Below you will find 9 films with (101) faces, each with its mean nearest-neighbour distance, electron affinity, minimum direct gap and ionisation energy. These numbers were calculated, not measured: the method is PBEsol, and the program is VASP.

\begin{tabular}{lrrrrrr}
\hline
crystal & crystal structure & film & mean nearest-neighbour distance (Å) & electron affinity (eV) & minimum direct gap (eV) & ionisation energy (eV) \\
\hline
BaZn2As2(101) & I4/mmm & 3.9 Å & 2.579 & 3.4 & 0.60 & 4.011 \\
KAlTe2(101) & I4/mcm & 5.3 Å & 2.867 & 2.3 & 2.36 & 4.548 \\
Cu2SiO4(101) & I-42m & 3.9 Å & 1.691 & 6.9 & 0.31 & 7.178 \\
ZnIn2Se4(101) & I-42m & 10.2 Å & 2.470 & 4.7 & 1.08 & 5.720 \\
GeO2(101) & rutile & 9.7 Å & 1.815 & 5.7 & 1.69 & 7.368 \\
NaInTe2(101) & I4/mcm & 10.8 Å & 2.891 & 4.0 & 1.11 & 4.944 \\
Ba3In2O6(101) & I4/mmm & 8.2 Å & 2.234 & 3.5 & 1.21 & 4.628 \\
InTlSe2(101) & I4/mcm & 5.2 Å & 2.755 & 3.3 & 1.55 & 4.699 \\
ZnGa2TeS3(101) & – & 9 Å, Te at the surface & 2.297 & 3.9 & 1.52 & 5.443 \\
\hline
\end{tabular}

There is a tendency here: a higher ionisation energy usually goes along with a larger electron affinity. KAlTe2(101) and BaZn2As2(101) go against this. With 4.548 eV, KAlTe2(101) has the higher ionisation energy (for BaZn2As2(101) it is 4.011 eV), but the electron affinity of KAlTe2(101), 2.3 eV, is smaller than that of BaZn2As2(101), 3.4 eV.